**Crystals that contain indium compared by bulk modulus, shear modulus, refractive index and birefringence**

Using PBE as implemented in VASP 6.6.1, we obtain the bulk modulus, shear modulus, refractive index and birefringence of 7 crystals that contain indium, shown in the table.

| crystal | structure | bulk modulus (GPa) | shear modulus (GPa) | long-wavelength refractive index | birefringence, extraordinary less ordinary index |
|---|---|---|---|---|---|
| LiInS2 | I-42d | 37.06 | 17 | 2.23 | 0.07 |
| MgZnIn4S8 | F-43m | 65.85 | 26 | 2.61 | 0.00 |
| MgIn4CdO8 | F-43m | 127.79 | 50 | 2.12 | 0.00 |
| ScInO3 | P6_3/mmc | 151.61 | 58 | 2.16 | −0.02 |
| ScAl2InN4 | I-4 | 158.97 | 72 | 2.45 | −0.06 |
| AlInO3 | R3m | 183.10 | 86 | 2.01 | −0.07 |
| ScInO3 | R3c | 161.58 | 68 | 2.19 | −0.07 |

The bulk modulus ranges from 37.06 GPa for LiInS2 to 183.10 GPa for AlInO3. The bulk modulus mostly decreases as the birefringence increases: a higher birefringence usually comes with a lower bulk modulus. Crystals that contain oxygen, 4 in number, reach a mean bulk modulus of 156.02 GPa, while the others reach 87.29 GPa.